# Crystals that contain oxygen, with shear modulus and band gap

This table holds calculated shear modulus and band gap for 10 crystals that contain oxygen. The method is PBE, and the program is the unnamed code.

| crystal | structure | shear modulus (GPa) | band gap (eV) |
|---|---|---|---|
| ScAlO3 | P4/mbm | 119.85 | 2.2 |
| TiNb3O8 | Cmmm | 95.97 | 0.0 |
| MgCo2O4 | Pmmn | 42.82 | 0.6 |
| W2MoO9 | Cmmm | 109.92 | 0.3 |
| Sr2TiNbO6 | P4/mmm | 98.72 | 0.0 |
| TiWO5 | Pmn2_1 | 48.50 | 1.2 |
| SnO2 | P3_221 | 6.71 | 1.9 |
| AlGaIn2O6 | Pm | 77.89 | 1.6 |
| Eu3CoO4 | Pm-3m | 55.93 | 0.0 |
| BaEuO2 | P4/mmm | 44.89 | 0.0 |

In this table the band gap and the shear modulus show no clear relation.